# Values of mean nearest-neighbour distance and effective electron mass in crystals that contain potassium

Here we report calculated mean nearest-neighbour distance and effective electron mass for 10 crystals that contain potassium. All values come from r2SCAN calculations run in VASP 6.6.1.

```
crystal    structure  mean nearest-neighbour distance (Å)  electron mass (mₑ)
K2GeSnI6          Pm                               2.9769               0.357
KAlC2O6          R-3                               1.4902               1.272
K3Mg2CdF9      P-3m1                               2.1717               0.627
KCuO          I4/mmm                               2.1166               0.584
K2PtI6         Fm-3m                               2.9773               0.336
KNO3             R3m                               1.5647               2.732
KTlAg6Se4         Cm                               2.7490               0.274
K4Ag2AsP        Amm2                               2.9167               0.403
KSrZrNbO6      F-43m                               2.1770               0.509
K2SeBr6        Fm-3m                               2.8293               0.359
```

On the whole, the effective electron mass falls as the mean nearest-neighbour distance rises. One departure concerns K2GeSnI6 and KTlAg6Se4. With 2.9769 Å, K2GeSnI6 has a larger mean nearest-neighbour distance than KTlAg6Se4 with 2.7490 Å, but its effective electron mass is larger: 0.357 mₑ compared with 0.274 mₑ. Of all the entries, K2PtI6 reaches the largest mean nearest-neighbour distance (2.9773 Å), while KAlC2O6 has the smallest mean nearest-neighbour distance (1.4902 Å).

These results say nothing about whether every crystal here can be made. Some are known only from calculations.